Calculated values of maximum shift of a host atom and outward shift of the neighbours are reported here for 7 point defects in crystals that contain arsenic. All calculations used r2SCAN as implemented in VASP.

```
crystal      crystal structure                                                defect  max. shift of a host atom (Å)  mean outward shift of neighbours (Å)
GaIn5As5P                 P3m1     As-on-In antisite (site 5 of 5), cell of 36 atoms                            0.0                                 -0.01
Ta2Nb2AsP3                  Cm      As-on-P antisite (site 2 of 3), cell of 24 atoms                            0.0                                  0.04
Ga2In2AsP3                 R3m                    P-on-As antisite, cell of 32 atoms                            0.1                                 -0.05
AlIn2As3                  P3m1     As-on-In antisite (site 2 of 2), cell of 24 atoms                            0.1                                  0.00
AlIn4As3P2                 R3m            In vacancy (site 1 of 4), cell of 29 atoms                            0.4                                 -0.10
In3AsPN                   P3m1                           P vacancy, cell of 23 atoms                            0.6                                 -0.19
AlGa2In2As5                 Cm  As vacancy (next to 3 Ga and 1 In), cell of 29 atoms                            1.0                                 -0.19
```

Where the outward shift of the neighbours is larger, the maximum shift of a host atom is usually smaller. Compared with the As-on-In antisite in GaIn5As5P, the As-on-In antisite in AlIn2As3 has a larger outward shift of the neighbours (0.00 Å against -0.01 Å) but a larger maximum shift of a host atom (0.1 Å against 0.0 Å), contrary to the tendency.